## Crystals of two elements compared by volume per atom and density

Using VASP 6.6.1 with SCAN, we calculated the volume per atom and density of 11 crystals of two elements. Here are the numbers. The mean atomic mass in the table comes straight from the formula, not from the calculations.

\begin{tabular}{lrrrr}
\hline
crystal & structure & volume per atom (Å³) & mean atomic mass (u) & density (g/cm³) \\
\hline
Si7Ge & P-43m & 20.292 & 33.65 & 2.754 \\
TiCu & WC type & 14.008 & 55.71 & 6.603 \\
TaTe4 & P4/mcc & 29.705 & 138.27 & 7.729 \\
GeSn & zinc blende & 28.805 & 95.67 & 5.515 \\
BaTe & rock salt & 43.840 & 132.47 & 5.017 \\
ZrV2 & cubic Laves & 16.281 & 64.37 & 6.565 \\
FeCo3 & P4/mmm & 10.873 & 58.16 & 8.883 \\
SiGe7 & P-43m & 22.492 & 67.06 & 4.951 \\
GeSe & rock salt & 22.189 & 75.80 & 5.673 \\
Zr3N4 & Fd-3m & 13.598 & 47.10 & 5.752 \\
CsF & rock salt & 26.860 & 75.95 & 4.696 \\
\hline
\end{tabular}

Looking at the volume per atom, BaTe comes out on top with 43.840 Å³, and FeCo3 comes last with 10.873 Å³. As a rule of thumb for this table, the higher the mean atomic mass, the larger the volume per atom, although the trend is not strict. For FeCo3 against Si7Ge it works the other way: the higher mean atomic mass belongs to FeCo3 (58.16 u against 33.65 u), but the volume per atom of FeCo3 is smaller (10.873 Å³ against 20.292 Å³).